Calculated net spin moment per atom and lattice parameter a of crystals of space group P-6m2

We calculated the net spin moment per atom and lattice parameter a of 13 crystals of space group P-6m2 with rev-vdW-DF2. The calculations were run in VASP. The results are in the table. The mean atomic mass is fixed by the formula. The calculations do not change it.

| crystal | mean atomic mass (u) | net moment per atom (μB) | a (Å) |
|---|---|---|---|
| Cu2NCl | 44 | 0.201 | 3.45 |
| NbFeS4 | 46 | 0.223 | 3.25 |
| MnTeS | 72 | 0.395 | 3.31 |
| MnWP2Br2 | 77 | 0.812 | 3.67 |
| FeSbSe4 | 82 | 0.300 | 3.56 |
| VWSe4 | 92 | 0.144 | 3.31 |
| TaFeSe4 | 92 | 0.253 | 3.39 |
| TaReSe2S2 | 98 | 0.062 | 3.33 |
| VCrTe4 | 102 | 0.141 | 3.53 |
| VMoTe4 | 110 | 0.144 | 3.56 |
| VPtTe2Se2 | 110 | 0.094 | 3.60 |
| VMo3Te8 | 113 | 0.064 | 3.55 |
| ReWTe4 | 147 | 0.071 | 3.59 |

Crystals with a larger net spin moment per atom mostly have a lower mean atomic mass. This is a trend, not a strict rule. MnWP2Br2 does not fit the trend when compared with Cu2NCl. It has the larger net spin moment per atom of the two (0.812 μB and 0.201 μB). However, its mean atomic mass is higher (77 u and 44 u).